The following table gives calculated values for the maximum shift of a host atom and defect formation energy of 11 point defects in crystals that contain germanium. All values come from PBEsol calculations performed in GPAW.

```
crystal,crystal structure,defect,max. shift of a host atom (Å),defect formation energy (eV)
SiGe5N8,Pm,"Si-on-Ge antisite (site 5 of 5), cell of 28 atoms",0.093,-2.352
Si5Ge3,Cm,"Ge-on-Si antisite (site 1 of 5), cell of 32 atoms",0.040,-0.020
Si2Ge2Sn,Cm,"Si-on-Ge antisite (next to 3 Si and 1 Sn), cell of 30 atoms",0.041,0.062
Si7Ge,Amm2,"Li interstitial, cell of 33 atoms",0.091,0.104
Ge3SnO8,Cmmm,"Sn-on-Ge antisite (site 1 of 2), cell of 24 atoms",0.123,0.333
Si14GeSn,P-42m,"Cu interstitial, cell of 33 atoms",0.072,1.214
Ge2SeS,–,"Ge-on-Se antisite, sheet, cell of 32 atoms",0.206,2.062
Si2Ge,P3m1,"Si vacancy (site 6 of 8), cell of 47 atoms",0.857,2.593
Si2GeC,P3m1,"Si vacancy (site 5 of 6), cell of 35 atoms",0.460,2.783
Ge,diamond,"Ge interstitial, cell of 33 atoms",0.150,3.396
MgZnGe2O6,R3,"Zn-on-Ge antisite (site 1 of 2), cell of 40 atoms",0.138,4.494
```

As a rule, those crystals whose defect formation energy is higher also have a maximum shift of a host atom that is larger. Not every crystal fits. The Zn-on-Ge antisite in MgZnGe2O6 has a higher defect formation energy than the Si vacancy in Si2Ge (4.494 eV against 2.593 eV), but a smaller maximum shift of a host atom (0.138 Å against 0.857 Å). Of all the entries, the Si vacancy in Si2Ge shows the largest maximum shift of a host atom (0.857 Å) and the Ge-on-Si antisite in Si5Ge3 the smallest (0.040 Å).

Each defect is taken to be neutral, and its energy is for atoms exchanged with the pure elements.